### Calculated values of formation energy, density and volume per atom for a set of crystals of space group P-62m

We ran PBEsol calculations in the unnamed plane-wave code for 10 crystals of space group P-62m, and the table shows the resulting formation energy, density and volume per atom. No calculation was needed for the mean atomic mass, because it is set by the formula of each crystal.

```
crystal,formation energy (eV/atom),mean atomic mass (u),density (g/cm³),volume per atom (Å³)
MgBe9Ga2,0.33,20.4,3.1,11.07
Cu2Ge,0.05,66.6,8.5,12.94
Pt2Ge,-0.38,154.3,16.8,15.22
Zn6SeS5,-0.51,52.6,5.3,16.43
CeHgPd,-0.61,149.0,11.4,21.66
Ti6Si2Ge,-0.71,46.2,4.9,15.51
TiNiGe,-0.72,59.7,7.4,13.49
ScCuSi,-0.73,45.5,5.0,15.06
Ca3Ag3AsP2,-0.82,64.5,5.5,19.62
Ca2H3NO6,-1.66,16.1,2.8,9.51
```

There is a general trend in the table for the mean atomic mass to be higher where the density is higher. An example that goes the other way: the density of TiNiGe (7.4 g/cm³) is higher than that of Ca3Ag3AsP2 (5.5 g/cm³), and still TiNiGe has a lower mean atomic mass, 59.7 u compared with 64.5 u. The atoms in Ca3Ag3AsP2 take up 19.62 Å³ each and those in TiNiGe take up 13.49 Å³. That difference is what makes Ca3Ag3AsP2 less dense, even with its heavier atoms. The mean density is 9.4 g/cm³ for the 4 crystals that contain germanium and 5.5 g/cm³ for all the others. The highest density in this set belongs to Pt2Ge (16.8 g/cm³). The lowest belongs to Ca2H3NO6 (2.8 g/cm³).